Crystals that contain potassium compared by minimum direct gaps

For 10 crystals that contain potassium, the following table gives the minimum direct gaps as calculated with r2SCAN in GPAW 26.7.0. The structures used here come from an earlier relaxation with PBEsol. The mean atomic mass is included for reference and follows from the formula alone.

| crystal | structure | mean atomic mass (u) | minimum direct gap (eV) |
|---|---|---|---|
| K3As | P6_3/mmc | 48.05 | 0.62 |
| KCuTe | P6_3/mmc | 76.75 | 1.14 |
| KPt2S3 | R-3m | 87.57 | 1.42 |
| KBaNbPbO6 | F-43m | 57.25 | 1.95 |
| KHgAs3O6 | R3 | 50.95 | 2.25 |
| K4SnS4 | P-43m | 44.82 | 2.44 |
| K2TaAsO6 | Fm-3m | 43.01 | 2.48 |
| RbK3Na4Se4 | P-43m | 50.88 | 2.54 |
| KBaHfNbO6 | F-43m | 54.38 | 2.92 |
| KCdCl3 | cubic perovskite | 51.57 | 3.42 |

Looking down the minimum direct gap column, the largest value belongs to KCdCl3 (3.42 eV) and the smallest to K3As (0.62 eV). In this table, the mean atomic mass and the minimum direct gap show no clear relation to each other. KHgAs3O6 and KCdCl3 are almost twins in mean atomic mass (50.95 u and 51.57 u) but not in minimum direct gap, where they reach 2.25 eV and 3.42 eV.